Using LDA as implemented in GPAW 26.7.0, the Fermi velocities were computed for 7 crystals of space group Cm. The table summarizes these values. The mean atomic mass is not a result of the calculations. It follows directly from the chemical formula.

```
crystal  mean atomic mass (u)  mean Fermi velocity (×10⁵ m/s)
NiCuRh2                  82.0                            2.06
Co2NiCu                  60.0                            2.21
NiCuRu2                  81.1                            2.55
Fe2NiCu                  58.5                            2.86
TaVF                     83.6                            3.70
PdPTe                    88.3                            7.53
LiMg2Sn                  43.6                            8.97
```

In this set, LiMg2Sn stands at the top in Fermi velocity, with 8.97 ×10⁵ m/s, and NiCuRh2 at the bottom, with 2.06 ×10⁵ m/s. The mean atomic mass does not follow the Fermi velocity in any evident way here. The 4 crystals that contain nickel have a mean Fermi velocity of 2.42 ×10⁵ m/s, compared with 6.73 ×10⁵ m/s for the others.